The phonon-limited resistivity at 300 K and formation energy of 10 crystals that contain ruthenium were calculated with r2SCAN in the unnamed code and are tabulated below.

```
crystal    structure  resistivity from phonons at 300 K (μΩ cm)  formation energy (eV/atom)
Al3PtRu2        Cmmm                                       4.03                       −0.95
Al3RhRu2        Cmmm                                       8.08                       −0.90
IrRuWMo         Pmmm                                      10.92                       −0.13
NbAlRu2       P4/mmm                                      13.78                       −0.66
Al3CuRu2        Cmmm                                      14.41                       −0.67
Al2RuMo5       P-4m2                                      19.98                       −0.25
Pt3Ru3W2       P-6m2                                      25.66                       −0.18
NiRu2          P-62m                                      25.81                        0.13
Al2Ru3Mo3        R32                                      47.79                       −0.21
TiCu4Ru        F-43m                                      79.98                       −0.04
```

Al3PtRu2 has the lowest phonon-limited resistivity at 300 K (4.03 μΩ cm), and TiCu4Ru the highest (79.98 μΩ cm). A higher formation energy tends to go with a higher phonon-limited resistivity at 300 K. The tendency does not hold for IrRuWMo and Al2RuMo5: the formation energy of IrRuWMo is higher (−0.13 eV/atom against −0.25 eV/atom), while its phonon-limited resistivity at 300 K is lower (10.92 μΩ cm against 19.98 μΩ cm).